The values in the table were not taken from experiment but calculated with RPBE in VASP 6.6.1: they gave the mean nearest-neighbour distance and formation energy of 10 crystals that contain vanadium.

```
crystal              mean nearest-neighbour distance (Å)  formation energy (eV/atom)
VWPC (R3m)                                          2.20                       −0.30
ZrTi2VSi2Ge2 (Pmm2)                                 2.60                       −0.38
Ta3NbV2N6 (P3)                                      2.05                       −0.94
VInSi2O8 (I-4m2)                                    1.72                       −1.95
ZrTi2VSi4 (Pmmm)                                    2.60                       −0.41
YVSi2O8 (I-4m2)                                     1.74                       −2.40
TaVC2 (P-6m2)                                       2.15                       −0.41
TiVWGe6 (P2)                                        2.65                       −0.13
ZrTi2VSi2Ge2 (Pmmm)                                 2.62                       −0.37
VWCN (R3m)                                          2.08                       −0.26
```

The highest formation energy in the table belonged to TiVWGe6, at −0.13 eV/atom, while YVSi2O8 had the lowest formation energy, at −2.40 eV/atom. When the crystals were compared by mean nearest-neighbour distance and by formation energy, a larger mean nearest-neighbour distance was mostly matched by a higher formation energy. One exception was ZrTi2VSi4. Its mean nearest-neighbour distance of 2.60 Å was larger than the 2.08 Å of VWCN, but its formation energy of −0.41 eV/atom was lower than the −0.26 eV/atom of VWCN. For the 3 entries that contain tungsten, the mean formation energy came to −0.23 eV/atom, whereas the other entries gave −0.98 eV/atom.